## Table of surface energy and electron affinity, films that contain tellurium

The table below lists the surface energy and electron affinity of 8 films that contain tellurium, calculated with PBEsol in Quantum ESPRESSO 7.5.

```
crystal	crystal structure	film	surface energy (J/m²)	electron affinity (eV)
MgZnHgTe3(100)	Imm2	6.7 Å	0.30	3.882
CdPbTe2(11-20)	R-3m	6.6 Å	0.45	4.561
Pb4TeSe2S(100)	I4/mmm	12.3 Å	0.21	3.676
GaInTeS(100)	Pmn2_1	6.1 Å	0.54	4.808
Pb2TeS(010)	C2/m	11.0 Å	0.40	4.344
Zn5TeSe2S2(100)	Imm2	6.0 Å	0.44	3.768
Pb5Te2S3(11-20)	R-3m	8.6 Å	0.32	3.626
Cd3Te2Se(010)	Imm2	6.7 Å	0.30	3.937
```

GaInTeS(100) shows the highest surface energy, 0.54 J/m², whereas Pb4TeSe2S(100) shows the lowest, 0.21 J/m². A higher surface energy generally goes together with a larger electron affinity in this table. Comparing Zn5TeSe2S2(100) with Cd3Te2Se(010) gives a counterexample. The surface energy is higher for Zn5TeSe2S2(100) (0.44 J/m² against 0.30 J/m²), while the electron affinity is smaller (3.768 eV against 3.937 eV).